r2SCAN+rVV10 calculations in VASP 6.6.1 gave the degree of spin polarisation near the Fermi level and density listed here for 6 crystals of space group P4/mmm.

| crystal | degree of spin polarisation (%) | density (g/cm³) |
|---|---|---|
| MnAl | 47 | 5.1 |
| Ba2NbFeO6 | 53 | 6.5 |
| MnGa | 27 | 7.7 |
| NbFePb2O6 | 61 | 8.6 |
| FeNi | 56 | 8.6 |
| NbCo2Ni | 78 | 9.4 |

In most pairs of crystals, the one with the higher degree of spin polarisation near the Fermi level also had the higher density. MnAl and MnGa did not fit the tendency. MnAl had the higher degree of spin polarisation near the Fermi level, 47 % against 27 %, and still the lower density, 5.1 g/cm³ against 7.7 g/cm³. Of the crystals listed, NbCo2Ni had the highest density, 9.4 g/cm³, and MnAl the lowest density, 5.1 g/cm³.